Table of effective hole masses for crystals of three elements

In the table, 10 crystals of three elements are listed together with their effective hole masses, obtained from PBEsol calculations performed in FLEUR. Prior to these calculations, the structures had been relaxed using r2SCAN. The mean atomic mass in the table is not a calculated result but follows from the chemical formula.

| crystal | structure | mean atomic mass (u) | hole mass (mₑ) |
|---|---|---|---|
| NaSrSb | half-Heusler | 77 | 3.34 |
| TiRhAs | half-Heusler | 75 | 0.58 |
| KIrS2 | P-3m1 | 74 | 0.93 |
| NaIrS2 | P-3m1 | 70 | 0.89 |
| LiIrS2 | P-3m1 | 66 | 0.74 |
| Be2TeSe | I-42d | 56 | 0.40 |
| Ca2ZnO3 | P-3m1 | 32 | 0.88 |
| Li9Sb2As | Immm | 32 | 0.30 |
| GaBN2 | P-4m2 | 27 | 0.53 |
| Sc2AlN3 | Immm | 26 | 0.39 |

- A broad positive relation between effective hole mass and mean atomic mass is observed: a larger effective hole mass mostly goes with a higher mean atomic mass.
- A counterexample is NaIrS2, whose effective hole mass (0.89 mₑ) is larger than that of TiRhAs (0.58 mₑ) but whose mean atomic mass (70 u) is lower than the value for TiRhAs (75 u).
- NaIrS2 and Ca2ZnO3 have nearly the same effective hole mass (0.89 mₑ and 0.88 mₑ) but clearly different mean atomic masses (70 u and 32 u).
- In LiIrS2 0.74 mₑ, NaIrS2 0.89 mₑ, KIrS2 0.93 mₑ, where one element is exchanged for successive members of the same group, the effective hole mass grows from each compound to the next.
- The smallest effective hole mass was calculated for Li9Sb2As, 0.30 mₑ, whereas NaSrSb reaches the largest effective hole mass in the set, 3.34 mₑ.